# Table of ionisation energy and surface energy for films with (100) faces that contain oxygen

The table lists the ionisation energy and surface energy of 10 films with (100) faces that contain oxygen, calculated with PBEsol in VASP.

| crystal | crystal structure | film | ionisation energy (eV) | surface energy (J/m²) |
|---|---|---|---|---|
| NbAlO4(100) | P2_1 | 9.7 Å | 7.518 | 1.267 |
| SiGeN2O(100) | P2_1 | 4.8 Å | 6.936 | 1.718 |
| Ta2O5(100) | Pmmn | 7.7 Å | 6.467 | 0.703 |
| LiCuO2(100) | C2/m | 5.0 Å | 6.126 | 0.239 |
| In2O3(100) | Pbcn | 4.0 Å | 6.078 | 1.223 |
| ZrTiO4(100) | C2/m | 10.1 Å | 6.033 | 1.182 |
| HfO2(100) | P4_2/nmc | 5.4 Å | 4.653 | 1.914 |
| Mg4ZnO5(100) | C2/m | 8.6 Å | 4.340 | 3.127 |
| LuCrO3(100) | Pnma | 11.0 Å | 4.035 | 1.710 |
| RbAuO2(100) | Cmcm | 11.8 Å | 3.695 | 0.196 |

- The ionisation energy is highest for NbAlO4(100) (7.518 eV) and lowest for RbAuO2(100) (3.695 eV).
- Surface energy and ionisation energy show no clear relation in this table.
- SiGeN2O(100) and LuCrO3(100) have nearly the same surface energy (1.718 J/m² and 1.710 J/m²) but clearly different ionisation energy: 6.936 eV against 4.035 eV.